Calculated degree of spin polarisation near the Fermi level, net spin moment per atom and density of states near the Fermi level for crystals that contain iron

Here are 11 crystals that contain iron. The columns show degree of spin polarisation near the Fermi level, net spin moment per atom and density of states near the Fermi level. These are calculated values. The method is LDA, and the program is VASP 6.6.1. The structures came from an earlier relaxation. That relaxation used r2SCAN.

```
crystal         structure  degree of spin polarisation (%)  net moment per atom (μB)  DOS within 0.2 eV of the Fermi level (states/eV per atom)
GaFe            CsCl type                             72.1                       0.3                                                        1.3
ThFe2              I4/mmm                             52.1                       1.2                                                        1.3
Ti2FeCoSb2            R3m                             44.5                       0.1                                                        1.1
Fe7Ni2              P-31m                             32.1                       2.1                                                        1.2
FeCo2Pd            I4/mmm                             69.5                       1.6                                                        1.1
MnFeNi3Pd3           Pmmm                             35.7                       1.2                                                        0.8
Fe2NiPt5           I4/mmm                             54.5                       1.1                                                        1.2
FeHO2              Pmn2_1                             54.3                       0.7                                                        1.0
Ba2Fe2H2Se2O       I4/mmm                             60.5                       0.9                                                        0.5
FeCo3Ge              Cmcm                             56.5                       1.3                                                        1.1
ThFe2         cubic Laves                             58.2                       1.0                                                        1.4
```

The top value of the density of states near the Fermi level belongs to ThFe2 (cubic Laves): 1.4 states/eV per atom. The bottom value belongs to Ba2Fe2H2Se2O: 0.5 states/eV per atom. In this set, the degree of spin polarisation near the Fermi level does not follow the density of states near the Fermi level in any clear way.